**Mean nearest-neighbour distance and minimum optical phonon frequency for a set of crystals of four elements**

Here 12 crystals of four elements are compared by their mean nearest-neighbour distance and minimum optical phonon frequency, each value calculated with PET-MAD-S 1.6 as implemented in UPET 0.3.1.

```
crystal,structure,mean nearest-neighbour distance (Å),min. optical phonon at Γ (cm⁻¹)
ScInBN3,P3m1,2.101,-578.6
Sc2AlIn3N6,Pmm2,2.201,-200.0
LuYAl4C4,P4/m,2.081,-98.2
Li2MgZrO4,I-4m2,2.095,-97.4
Y2PICl2,Pmmm,2.800,-89.0
Mg2Ag2CS,P4mm,2.263,-82.3
Zn2SnPCl3,P4/mmm,2.634,-64.0
BaGaCuF6,P312,2.016,-35.2
CsInTeSe,Pmm2,2.889,25.5
La2ZnP2Te,P-6m2,2.637,32.5
InBTeF4,F-43m,1.895,36.8
CsLaMoO5,P4/nmm,2.075,40.7
```

For this set, knowing minimum optical phonon frequency tells us little about mean nearest-neighbour distance.

Any negative value in this table marks an imaginary phonon frequency. From it we conclude that the structure, as given, is not stable.